# Calculated ionisation energy, electron affinity and minimum direct gap of films that contain lead

Listed below are the ionisation energy, electron affinity and minimum direct gap of 8 films that contain lead, as calculated in VASP with HSEsol. The crystal structures used in these calculations had previously been relaxed with PBE.

\begin{tabular}{lrrrrr}
\hline
crystal & crystal structure & film & ionisation energy (eV) & electron affinity (eV) & minimum direct gap (eV) \\
\hline
CsPbI3(010) & Pnma & 4.9 Å & 6.7 & 2.9 & 3.815 \\
PbSnS2(11-20) & R-3m & 4.2 Å & 5.3 & 3.2 & 2.190 \\
SnPb2SeS2(11-20) & P3m1 & 4.3 Å & 5.1 & 3.1 & 2.156 \\
Pb2TeSe(11-20) & R-3m & 4.5 Å & 5.3 & 3.4 & 1.944 \\
SnPb4SeS4(100) & I4mm & 8.5 Å & 5.1 & 3.3 & 1.758 \\
Sn2Pb3Se3S2(11-20) & R-3m & 8.6 Å & 5.0 & 3.5 & 1.595 \\
SnPbTeS(11-20) & R3m & 8.8 Å & 5.0 & 3.6 & 1.549 \\
Sn2PbS3(10-10) & P-3m1 & 14.5 Å & 5.2 & 4.0 & 1.171 \\
\hline
\end{tabular}

A tendency can be observed for the minimum direct gap to be larger in crystals whose ionisation energy is higher, though not without exceptions. Sn2PbS3(10-10) departs from this tendency: its ionisation energy is higher than that of Sn2Pb3Se3S2(11-20) (5.2 eV against 5.0 eV), yet its minimum direct gap is smaller (1.171 eV against 1.595 eV).